# Calculated bulk modulus, density and longitudinal speed of sound for a set of crystals of space group Im-3m

Calculations with SevenNet-0 in SevenNet provided the bulk modulus, density and longitudinal speed of sound of the 12 crystals of space group Im-3m collected in the following table.

| crystal | bulk modulus (GPa) | density (g/cm³) | longitudinal speed of sound (km/s) |
|---|---|---|---|
| Ta3NbAl12 | 125 | 6.2 | 4.9 |
| AgMo7 | 219 | 10.1 | 5.1 |
| Nb4Co7Ge6 | 199 | 8.9 | 5.6 |
| Cs4SnPb3F12 | 40 | 5.4 | 3.4 |
| Hf3NbAl12 | 109 | 5.9 | 4.8 |
| MnZn4 | 83 | 6.1 | 4.5 |
| Al7Pt3 | 120 | 7.5 | 4.4 |
| Na4Ta3NbO12 | 190 | 6.0 | 7.3 |
| Ba4ZrSn3O12 | 142 | 6.6 | 6.2 |
| V3Sb7 | 71 | 7.4 | 3.6 |
| Ba4HfSn3O12 | 143 | 7.2 | 6.0 |
| Ta7In | 183 | 15.5 | 3.6 |

The bulk modulus ranges from 40 GPa for Cs4SnPb3F12 to 219 GPa for AgMo7. Crystals with a higher longitudinal speed of sound generally have a higher bulk modulus as well, although the relation is not strict. Hf3NbAl12 and Ta7In do not follow the tendency. The longitudinal speed of sound is 4.8 km/s for Hf3NbAl12 and 3.6 km/s for Ta7In, so higher for Hf3NbAl12, while the bulk modulus of Hf3NbAl12 (109 GPa) is lower than that of Ta7In (183 GPa). In the comparison of Ba4ZrSn3O12 with AgMo7, the expected relation is again not observed: Ba4ZrSn3O12 shows the higher longitudinal speed of sound (6.2 km/s versus 5.1 km/s), and yet its bulk modulus of 142 GPa is lower than the value of 219 GPa for AgMo7.